### Minimum direct gap and electron affinity of films that contain magnesium

The minimum direct gap and electron affinity shown here were calculated for 11 films that contain magnesium with CP2K 2026.2 at the PBE+D3(BJ) level. The crystal structures had been relaxed with PBEsol before these calculations.

| crystal | crystal structure | film | minimum direct gap (eV) | electron affinity (eV) |
|---|---|---|---|---|
| Mg5ZnO6(010) | Cmmm | 6.3 Å | 3.43 | 1.909 |
| Mg3ZnO4(110) | P4/mmm | 10.6 Å | 2.90 | 2.387 |
| MgO(110) | rock salt | 10.4 Å | 2.03 | 2.727 |
| MgSiN2(110) | I-42d | 9.8 Å | 2.81 | 2.786 |
| Mg3Se2S(100) | I-4m2 | 4.1 Å | 3.28 | 2.905 |
| MgZnO2(11-20) | – | 8 Å, Zn at the surface | 2.08 | 3.514 |
| Mg2AsI(11-20) | R3m | 8.8 Å | 1.53 | 3.825 |
| MgZn3O4(010) | Cm | 4.9 Å | 1.91 | 3.952 |
| MgZn2O3(11-20) | P3m1 | 9.7 Å | 1.67 | 4.054 |
| Mg2Sn3O8(100) | C2/m | 9.9 Å | 2.68 | 4.055 |
| MgGeN2(11-20) | P3m1 | 8.0 Å | 0.82 | 4.157 |

At 4.157 eV, the electron affinity of MgGeN2(11-20) is the largest in the table. At 1.909 eV, that of Mg5ZnO6(010) is the smallest. Most crystals with a larger minimum direct gap have a smaller electron affinity, with some exceptions. The trend does not always hold. Mg2Sn3O8(100) has a larger minimum direct gap than Mg2AsI(11-20) (2.68 eV against 1.53 eV), yet its electron affinity is larger: 4.055 eV compared with 3.825 eV.